### Calculated density of states near the Fermi level and basal-plane product of resistivity and mean free path of crystals of two elements

The table below lists density of states near the Fermi level and basal-plane product of resistivity and mean free path for 9 crystals of two elements, all calculated at the PBEsol level with VASP 6.6.1.

| crystal | structure | DOS within 0.2 eV of the Fermi level (states/eV per atom) | basal-plane product of resistivity and mean free path (×10⁻¹⁶ Ω m²) |
|---|---|---|---|
| Ti2Ta3 | I4/mmm | 1.911 | 4.2 |
| Ni2Ge3 | P-3m1 | 0.510 | 10.9 |
| Ta3W | P4/mmm | 1.032 | 4.9 |
| In2Cu | I4/mcm | 0.365 | 8.4 |
| NbMo3 | R-3m | 0.488 | 8.2 |
| Ta3Mo2 | R-3m | 0.734 | 7.8 |
| TaW | P4/nmm | 0.603 | 6.9 |
| In2Ag | P4/mmm | 0.327 | 11.0 |
| YAg2 | I4/mmm | 0.409 | 15.0 |

In general, the density of states near the Fermi level is lower where the basal-plane product of resistivity and mean free path is larger, with some exceptions. The trend does not hold for Ni2Ge3 and In2Cu. Although Ni2Ge3 has the larger basal-plane product of resistivity and mean free path (10.9 ×10⁻¹⁶ Ω m² against 8.4 ×10⁻¹⁶ Ω m²), its density of states near the Fermi level is higher: 0.510 states/eV per atom against 0.365 states/eV per atom. Ranked by density of states near the Fermi level, Ti2Ta3 stands at the top with 1.911 states/eV per atom and In2Ag at the bottom with 0.327 states/eV per atom.